## Table of maximum gap near the Fermi level and maximum atomic spin moment for point defects in crystals that contain nitrogen

Calculated maximum gap near the Fermi level and maximum atomic spin moment of 7 point defects in crystals that contain nitrogen. Method HSEsol, program unnamed. Geometries come from a relaxation with PBE.

```json
[
  {"crystal": "GaIn3N4", "crystal structure": "P-43m", "defect": "In vacancy, cell of 31 atoms", "max. gap near the Fermi level (eV)": 0.3, "max. spin moment of an atom (μB)": 0.55},
  {"crystal": "Ca2Mg4AsN3", "crystal structure": "Cm", "defect": "As vacancy, cell of 49 atoms", "max. gap near the Fermi level (eV)": 0.6, "max. spin moment of an atom (μB)": 0.04},
  {"crystal": "ScGaN2", "crystal structure": "P-4m2", "defect": "N vacancy, cell of 31 atoms", "max. gap near the Fermi level (eV)": 1.0, "max. spin moment of an atom (μB)": 0.06},
  {"crystal": "Sn3N4", "crystal structure": "P6_3/m", "defect": "C-doped, cell of 28 atoms", "max. gap near the Fermi level (eV)": 1.2, "max. spin moment of an atom (μB)": 0.55},
  {"crystal": "AlN", "crystal structure": "wurtzite", "defect": "H interstitial, cell of 37 atoms", "max. gap near the Fermi level (eV)": 1.6, "max. spin moment of an atom (μB)": 0.47},
  {"crystal": "Ge3N4", "crystal structure": "P6_3/m", "defect": "N vacancy (site 1 of 2), cell of 41 atoms", "max. gap near the Fermi level (eV)": 2.1, "max. spin moment of an atom (μB)": 0.05},
  {"crystal": "Al2GaN3", "crystal structure": "Cm", "defect": "Hg-doped, cell of 36 atoms", "max. gap near the Fermi level (eV)": 2.6, "max. spin moment of an atom (μB)": 0.26}
]
```

Between maximum gap near the Fermi level and maximum atomic spin moment there is no clear trend in these data. Of all entries, Hg-doped Al2GaN3 has the largest maximum gap near the Fermi level and the In vacancy in GaIn3N4 the smallest maximum gap near the Fermi level, with 2.6 eV and 0.3 eV.